We report the longitudinal speed of sound, volume per atom and Poisson's ratio of 16 crystals of space group P4_2/mmc. All values were obtained from MACE-MPA-0 calculations performed with MACE.

```
crystal     longitudinal speed of sound (km/s)  volume per atom (Å³)  Poisson's ratio
MnPtSn                                   3.961                 20.55            0.369
PdS                                      4.665                 19.34            0.396
PtS                                      3.981                 19.09            0.396
MnPtAs                                   3.984                 18.38            0.404
TaW3                                     4.519                 16.78            0.353
ReW3                                     4.881                 16.02            0.366
BaSrZrPbO6                               5.764                 15.58            0.273
NbNiSi                                   5.479                 15.34            0.383
BaSrZrSnO6                               6.493                 14.68            0.253
KSrZrNbO6                                7.533                 14.11            0.257
HfCoNiSi2                                5.813                 13.57            0.286
SrTiSnPbO6                               6.205                 13.12            0.265
LaNbAlPbO6                               6.113                 12.53            0.342
VMn2Al                                   7.056                 12.36            0.245
LaTiAlPbO6                               6.628                 11.85            0.267
CuO                                      5.327                 11.19            0.405
```

The Poisson's ratio ranges from 0.245 for VMn2Al to 0.405 for CuO. In general, the longitudinal speed of sound is lower where the Poisson's ratio is higher, although the relation is not strict.

One departure from the trend concerns CuO and MnPtSn: the Poisson's ratio of CuO is higher (0.405 versus 0.369), yet its longitudinal speed of sound (5.327 km/s) is higher than that of MnPtSn (3.961 km/s). Crystals that contain strontium, 4 in number, show a mean Poisson's ratio of 0.262, whereas the others show a mean of 0.351.